Below are 7 crystals of space group F-43m. For each one, the table gives Fermi velocity, maximum atomic spin moment, elastic constant C12 and degree of spin polarisation near the Fermi level. The values come from PBEsol calculations in VASP 6.6.1.

```
crystal   mean Fermi velocity (×10⁵ m/s)  max. spin moment of an atom (μB)  C12 (GPa)  degree of spin polarisation (%)
LiTiFePt                           2.515                             0.855        109                            56.41
AlCu2Mo                            2.376                             0.844        153                            13.72
CoNiCuSn                           3.508                             0.407        176                            23.01
NbFeCoSi                           2.589                             1.090        200                            84.16
AlCoNiRu                           1.920                             0.969        203                            18.45
TaCoW2                             2.822                             1.215        212                             4.34
MnCoOsSi                           2.000                             2.812        228                            98.45
```

- The elastic constant C12 ranges from 109 GPa for LiTiFePt to 228 GPa for MnCoOsSi.
- Crystals with a larger maximum atomic spin moment mostly have a higher elastic constant C12 as well.
- Compare LiTiFePt with CoNiCuSn. LiTiFePt has the larger maximum atomic spin moment: 0.855 μB against 0.407 μB. Its elastic constant C12 is lower, though: 109 GPa against 176 GPa.

Not all of these crystals need to exist in practice. Calculations like these do not settle that, and some are only on paper.